## Minimum direct gap and formation energy for a set of crystals that contain indium

Calculations with r2SCAN in VASP gave the minimum direct gap and formation energy of the 16 crystals that contain indium in this table.

```
crystal	minimum direct gap (eV)	formation energy (eV/atom)
In4AsP3 (Pm)	0.80	-0.366
AlGaIn6N8 (P3m1)	0.68	-0.368
In5As4P (I-4m2)	0.25	-0.384
GaInAg2Se4 (I-4)	0.60	-0.536
Al2GaInP4 (R3m)	1.68	-0.569
AlInB2N4 (P-4m2)	2.22	-0.617
YAlIn2N4 (Cmmm)	0.90	-0.732
ScAlIn2N4 (Cmmm)	1.54	-0.747
ScInN2 (I-42d)	2.70	-0.991
YScIn2N4 (R3m)	1.82	-1.014
LiInS2 (I4_1/amd)	1.96	-1.067
Sc2GaInN4 (P4mm)	0.94	-1.088
Sc3In2N5 (R3m)	1.38	-1.165
Sc2GaInS6 (R3)	2.04	-1.401
TaInSn2O6 (Fm-3m)	2.30	-1.877
La2AlInO6 (R-3)	5.04	-3.222
```

At -0.366 eV/atom, the formation energy of In4AsP3 is the highest. At -3.222 eV/atom, that of La2AlInO6 is the lowest. As a tendency, the formation energy is lower where the minimum direct gap is larger. Compare AlInB2N4 and Sc2GaInN4: AlInB2N4 has the larger minimum direct gap (2.22 eV, 0.94 eV), but the higher formation energy (-0.617 eV/atom, -1.088 eV/atom). Those that contain phosphorus, 3 in all, average -0.440 eV/atom in formation energy. The remaining crystals average -1.140 eV/atom.